Calculations with PBEsol, carried out in Quantum ESPRESSO, yielded the heat capacity at 300 K, Young's modulus, elastic constant C12 and minimum optical phonon frequency of the 10 crystals of space group I4/mmm shown in the table.

\begin{tabular}{lrrrr}
\hline
crystal & isobaric heat capacity at 300 K (J/(K·mol of atoms)) & Young's modulus (GPa) & C12 (GPa) & min. optical phonon at Γ (cm⁻¹) \\
\hline
YC2 & 19.0 & 118.11 & 89 & 341 \\
LaRh2Si2 & 23.1 & 215.04 & 124 & 125 \\
LaIr2Si2 & 23.0 & 264.35 & 139 & 115 \\
YAg2 & 25.2 & 89.51 & 81 & 110 \\
Sc3GaN4 & 19.8 & 357.15 & 114 & 102 \\
SrCu2Si2 & 23.6 & 152.53 & 32 & 94 \\
Hf2Hg & 25.2 & 131.69 & 74 & 89 \\
BaZn2Si2 & 23.9 & 126.02 & 35 & 75 \\
SrAg2Ge2 & 25.1 & 94.43 & 25 & 58 \\
SrCd2Si2 & 24.4 & 73.31 & 33 & 40 \\
\hline
\end{tabular}

With 139 GPa, the elastic constant C12 of LaIr2Si2 is the highest in the table. That of SrAg2Ge2, 25 GPa, is the lowest. A higher minimum optical phonon frequency is in general accompanied by a higher elastic constant C12. One departure is seen for YC2, whose minimum optical phonon frequency of 341 cm⁻¹ is higher than the 115 cm⁻¹ of LaIr2Si2, while its elastic constant C12 of 89 GPa is lower than the 139 GPa of LaIr2Si2. SrCu2Si2 and BaZn2Si2 constitute a further case that runs counter to the tendency. The minimum optical phonon frequency is higher for SrCu2Si2, at 94 cm⁻¹ versus 75 cm⁻¹, whereas the elastic constant C12 is lower for SrCu2Si2 (32 GPa) than for BaZn2Si2 (35 GPa). A mean elastic constant C12 of 30 GPa is found for the 3 crystals that contain strontium. The others average 94 GPa.